The following elastic constant C12 and Debye temperature of 11 crystals of two elements were calculated with GPAW 26.7.0 at the PBEsol level. The mean atomic mass needs no calculation of the crystal and is derived from the formula alone.

```
crystal,C12 (GPa),mean atomic mass (u),elastic Debye temperature (K)
LiMg (CsCl type),21,15.6,444
LiGa3 (Cu3Au type),38,54.0,270
CaCd3 (Cu3Au type),38,94.3,197
MgH2 (rutile),42,8.8,725
YTl3 (Cu3Au type),48,175.5,153
MgGa3 (Cu3Au type),49,58.4,214
MgS (zinc blende),52,28.2,351
HfH2 (I4/mmm),115,60.2,283
Pd3Pb (Cu3Au type),134,131.6,266
SiO2 (rutile),202,20.0,1157
TiPt3 (Cu3Au type),206,158.3,357
```

Where the mean atomic mass is higher, the Debye temperature is mostly lower. The tendency does not hold for TiPt3 and MgGa3. With a higher mean atomic mass (158.3 u against 58.4 u), TiPt3 still has a higher Debye temperature (357 K against 214 K). The Debye temperature of SiO2, 1157 K, is the highest Debye temperature listed, while that of YTl3, 153 K, is the lowest Debye temperature.